**Computed mean nearest-neighbour distance, density, product of resistivity and mean free path and density of states near the Fermi level of crystals of two elements**

The table lists mean nearest-neighbour distance, density, product of resistivity and mean free path and density of states near the Fermi level for 14 crystals of two elements. We compute every value with WC, running SIESTA.

| crystal | structure | mean nearest-neighbour distance (Å) | density (g/cm³) | resistivity × mean free path (×10⁻¹⁶ Ω m²) | DOS within 0.2 eV of the Fermi level (states/eV per atom) |
|---|---|---|---|---|---|
| YMg | CsCl type | 3.2556 | 3.5 | 11.6 | 1.243 |
| LuMg | CsCl type | 3.1782 | 6.7 | 10.2 | 1.131 |
| SrTl | CsCl type | 3.5026 | 7.3 | 13.9 | 0.574 |
| InSe | rock salt | 2.9342 | 6.4 | 10.8 | 0.499 |
| CaSn | Cmcm | 3.0753 | 4.5 | 25.6 | 0.480 |
| CaSi | Cmcm | 2.7481 | 2.4 | 23.8 | 0.465 |
| InTe | rock salt | 3.0975 | 6.8 | 11.8 | 0.463 |
| CuPt | WC type | 2.6594 | 15.8 | 8.0 | 0.403 |
| MgTl | CsCl type | 3.1603 | 7.8 | 8.9 | 0.384 |
| LiPt | WC type | 2.6305 | 12.4 | 9.7 | 0.302 |
| MgAg | CsCl type | 2.8508 | 6.2 | 9.1 | 0.278 |
| MgAu | CsCl type | 2.8312 | 10.5 | 8.8 | 0.268 |
| SrSi2 | CdI2 type | 2.6643 | 3.4 | 32.3 | 0.223 |
| CaSi2 | CdI2 type | 2.5992 | 2.5 | 32.0 | 0.197 |

If we scan the product of resistivity and mean free path column, SrSi2 comes out on top and CuPt ends up at the bottom. If we compare any two crystals, the one with the higher density most often has the smaller product of resistivity and mean free path.

SrTl breaks this: its density is 7.3 g/cm³ against 6.2 g/cm³ for MgAg, so it has the higher density, yet its product of resistivity and mean free path of 13.9 ×10⁻¹⁶ Ω m² is larger than the 9.1 ×10⁻¹⁶ Ω m² of MgAg. Group the 3 crystals that contain silicon together, and their mean product of resistivity and mean free path comes to 29.4 ×10⁻¹⁶ Ω m². The rest come to 11.7 ×10⁻¹⁶ Ω m².